This table gives calculated values of the mean nearest-neighbour distance and density for 19 crystals of four elements. The calculations used PBE and were carried out in VASP. Unlike the other quantities, the mean atomic mass is determined by the formula alone and was not calculated.

| crystal | mean atomic mass (u) | mean nearest-neighbour distance (Å) | density (g/cm³) |
|---|---|---|---|
| AlRu3W3Si2 (P-62m) | 104 | 2.466 | 11.89 |
| Ta2WMo3C6 (Cm) | 75 | 2.158 | 11.64 |
| Hf4Mo3C3N4 (I4mm) | 78 | 2.169 | 11.40 |
| Ti2Co5NiW2 (P4/mmm) | 82 | 2.542 | 10.53 |
| Zr2Hf2CN3 (Cmmm) | 74 | 2.289 | 10.15 |
| Cd3Pb3B2C2 (P-6m2) | 100 | 2.430 | 8.32 |
| HgPb4Te4Se (R3m) | 162 | 3.108 | 8.05 |
| TaVTe4Se4 (P2) | 106 | 2.705 | 6.73 |
| Zr2Ge2SO (P4mm) | 63 | 2.540 | 6.35 |
| ZrHfSnSe6 (P3m1) | 96 | 2.768 | 6.23 |
| Sc3GaIn2N6 (C2) | 43 | 2.226 | 6.08 |
| Sc2Zr2GaIn (P-6m2) | 76 | 2.905 | 5.83 |
| YFeNi4N8 (F-43m) | 35 | 1.859 | 5.74 |
| Sr2TiRuO6 (P4/mcc) | 42 | 2.106 | 5.70 |
| Ti4ZnGeC2 (P-6m2) | 44 | 2.290 | 5.36 |
| Sc4AlInN6 (C2/m) | 34 | 2.196 | 4.97 |
| Ga7Sb3AsP3 (R3) | 73 | 2.461 | 4.89 |
| AlGa3SbAs3 (Cm) | 73 | 2.509 | 4.79 |
| Mg5PbTe5Se (P3m1) | 87 | 2.786 | 4.13 |

Crystals with a larger mean nearest-neighbour distance generally have a higher mean atomic mass as well, although the relation is not strict. One deviation concerns Zr2Ge2SO and Hf4Mo3C3N4. The mean nearest-neighbour distance is larger for Zr2Ge2SO, at 2.540 Å against 2.169 Å, but the mean atomic mass of Zr2Ge2SO, 63 u, is lower than that of Hf4Mo3C3N4, 78 u. The values of the mean nearest-neighbour distance span the interval between 1.859 Å, found for YFeNi4N8, and 3.108 Å, found for HgPb4Te4Se.